## Computed surface energy and mean nearest-neighbour distance for films that contain germanium

The table below collects the surface energy and mean nearest-neighbour distance for 16 films that contain germanium, computed with PBEsol in GPAW 26.7.0.

```
crystal          crystal structure    film  surface energy (J/m²)  mean nearest-neighbour distance (Å)
GeSe2(010)                    Fdd2   9.8 Å                   0.25                                2.389
GeSnTe2(110)                P4/mmm   9.2 Å                   0.28                                2.934
Ge2TeS(010)                     Cm   8.0 Å                   0.30                                2.533
Ge5Te2Se2S(010)                 Cm   8.0 Å                   0.31                                2.595
Ge3TeSeS(11-20)               P3m1   5.9 Å                   0.43                                2.479
VGe2Sb(11-20)                  R3m   5.4 Å                   0.71                                2.515
AuGe2(311)                fluorite   3.7 Å                   0.84                                2.435
ZrGeO4(100)                  I-4m2   5.7 Å                   0.84                                1.865
Pt2SiGe(100)                  Pmma   7.4 Å                   0.86                                2.462
Al2Ge2O7(001)                 C2/c   9.1 Å                   1.14                                1.761
PtGe2(010)                    Pnnm  12.4 Å                   1.29                                2.479
LaFeGe3(100)                  I4mm   6.5 Å                   1.30                                2.501
ScAuGe(11-20)               P6_3mc   8.6 Å                   1.50                                2.605
ZrSiGe(001)                   C2/c   6.8 Å                   1.80                                2.621
Ti2SiGe(100)                Pmn2_1   5.5 Å                   1.92                                2.484
MoSiGe(110)                   C2/m   6.0 Å                   2.19                                2.539
```

Here the mean nearest-neighbour distance doesn't say much about the surface energy, and the two don't line up in any clear way. Nothing in the table has a surface energy above that of MoSiGe(110), 2.19 J/m², or below that of GeSe2(010), 0.25 J/m². On average, the 4 crystals that contain silicon come to a surface energy of 1.69 J/m², while the remaining crystals average 0.77 J/m².